Computed density of states at the Fermi level and mean nearest-neighbour distance of films that contain niobium

We calculated density of states at the Fermi level and mean nearest-neighbour distance for 6 films that contain niobium. The method was r2SCAN, and the program was the unnamed code.

\begin{tabular}{lrrrr}
\hline
crystal & crystal structure & film & DOS at the Fermi level (states/eV per atom) & mean nearest-neighbour distance (Å) \\
\hline
Ti2Nb3Si5C10(11-20) & – & 8 Å, Ti at the surface & 0.408 & 1.897 \\
ScNbC2(11-20) & R-3m & 6.4 Å & 0.122 & 2.080 \\
Nb3W2Si5C10(11-20) & – & 8 Å, W at the surface & 0.384 & 1.896 \\
Ta2Nb3Si5C10(11-20) & – & 8 Å, Ta at the surface & 0.249 & 1.899 \\
NbSiC2(11-20) & R3m & 9.6 Å & 0.286 & 1.907 \\
Nb2VWO8(010) & Cmm2 & 3.4 Å & 0.197 & 1.938 \\
\hline
\end{tabular}

Ti2Nb3Si5C10(11-20) has the highest density of states at the Fermi level in the table, at 0.408 states/eV per atom. ScNbC2(11-20) has the lowest, at 0.122 states/eV per atom. Crystals with a larger mean nearest-neighbour distance mostly have a lower density of states at the Fermi level. Ti2Nb3Si5C10(11-20) and Nb3W2Si5C10(11-20) go against the tendency. The mean nearest-neighbour distance is larger for Ti2Nb3Si5C10(11-20), at 1.897 Å against 1.896 Å. Its density of states at the Fermi level is still higher, at 0.408 states/eV per atom against 0.384 states/eV per atom. With a mean nearest-neighbour distance of 1.896 Å, Nb3W2Si5C10(11-20) nearly matches Ta2Nb3Si5C10(11-20) at 1.899 Å. The density of states at the Fermi level is 0.384 states/eV per atom for Nb3W2Si5C10(11-20) but 0.249 states/eV per atom for Ta2Nb3Si5C10(11-20).